Here we look at 19 crystals that contain antimony. The table shows their effective hole mass, formation energy and density. We calculated these values with r2SCAN, using VASP.

```
crystal	structure	hole mass (mₑ)	formation energy (eV/atom)	density (g/cm³)
Ga3SbAsP	Cm	0.125	-0.3679	5.095
Al3Ga2Sb4P	R3m	0.148	-0.2866	4.486
Tl3SbBr6	Fm-3m	0.102	-0.8836	5.077
NaIn3Sb2Te2	P-4m2	0.190	-0.4846	4.867
CaAlSbO	P6_3mc	0.299	-1.8166	3.921
Al8Ga2Sb5AsP4	C2	0.230	-0.3869	3.878
Al2In2SbAs2P	P1	0.398	-0.4219	4.636
Cs2Mg2SbP	P4mm	0.648	-0.7294	3.946
ScGe2SbTe5	Cm	0.192	-0.4085	5.678
AlGa2In3Sb6	P1	0.075	-0.2221	5.367
Al5InSbAs3P2	P1	0.317	-0.5379	3.818
B2SbAs	R3m	0.210	0.1827	5.681
CaMg2SbN	P4/mmm	0.135	-0.9179	4.008
Al8In2Sb2As3P5	Cm	0.346	-0.5147	3.735
AlGa2InSb4	Cm	0.083	-0.2296	5.223
In4SbAsP2	I-42m	0.072	-0.3143	5.207
AlGa3In2Sb2As4	C2	0.068	-0.3364	5.239
Al4GaSb2AsP2	C2	0.263	-0.4314	3.821
ZnAlSbTe	R3m	0.216	-0.4037	4.880
```

Now compare the density with the effective hole mass. Crystals with a higher density mostly have a smaller effective hole mass. This is a tendency, not a strict rule. Take B2SbAs and Tl3SbBr6 as a counterexample. Their density values are 5.681 g/cm³ and 5.077 g/cm³. Their effective hole mass values are 0.210 mₑ and 0.102 mₑ. So B2SbAs has the higher density, but its effective hole mass is larger. Let us start with the density. B2SbAs has the highest density in the table, at 5.681 g/cm³. Al8In2Sb2As3P5 has the lowest, at 3.735 g/cm³. Take the 9 crystals that contain phosphorus. Their density averages 4.291 g/cm³. The other crystals average 4.994 g/cm³. Compare Cs2Mg2SbP and CaMg2SbN. Their density is almost the same, 3.946 g/cm³ and 4.008 g/cm³. Their effective hole mass is clearly different, 0.648 mₑ and 0.135 mₑ.